### Electron affinity and minimum direct gap across films that contain germanium

For 11 films that contain germanium, the table gives electron affinity and minimum direct gap. Everything in it was computed with r2SCAN in the unnamed plane-wave code. The crystal structures were relaxed beforehand with a different method, PBEsol.

```
crystal            crystal structure             film  electron affinity (eV)  minimum direct gap (eV)
Si2GeC(100)                   Pmn2_1           10.1 Å                   4.692                      0.8
PdRuGe2(100)                    P2_1            4.8 Å                   4.556                      0.4
Si5Ge4C(11-20)                   R3m            3.8 Å                   4.534                      0.8
SiGe2Pb(11-20)                  P3m1            8.3 Å                   4.446                      0.7
SiGe2C(11-20)                   P3m1            3.5 Å                   4.415                      0.6
Ge4Sn2Te3Se3(010)                 Cm           18.8 Å                   4.057                      0.6
Ge2BiSbTe5(010)                   Cm            6.1 Å                   3.760                      0.7
SiGeSn2(11-20)                   R3m  8.5 Å, H-capped                   3.685                      1.2
GeSn(11-20)                     P3m1  6.5 Å, H-capped                   3.678                      1.3
SiGeSn(11-20)                   P3m1  8.3 Å, H-capped                   3.397                      1.4
Si2Ge3Sn(11-20)                 P3m1  8.1 Å, H-capped                   3.272                      1.4
```

Going up in minimum direct gap, the electron affinity mostly goes down: a larger minimum direct gap tends to come with a smaller electron affinity. Si2GeC(100) doesn't fit that tendency. Its minimum direct gap is larger than that of SiGe2C(11-20) (0.8 eV against 0.6 eV), yet its electron affinity is larger (4.692 eV against 4.415 eV). Averaged over the 5 crystals that contain tin, the minimum direct gap is 1.2 eV, compared with 0.7 eV for the others.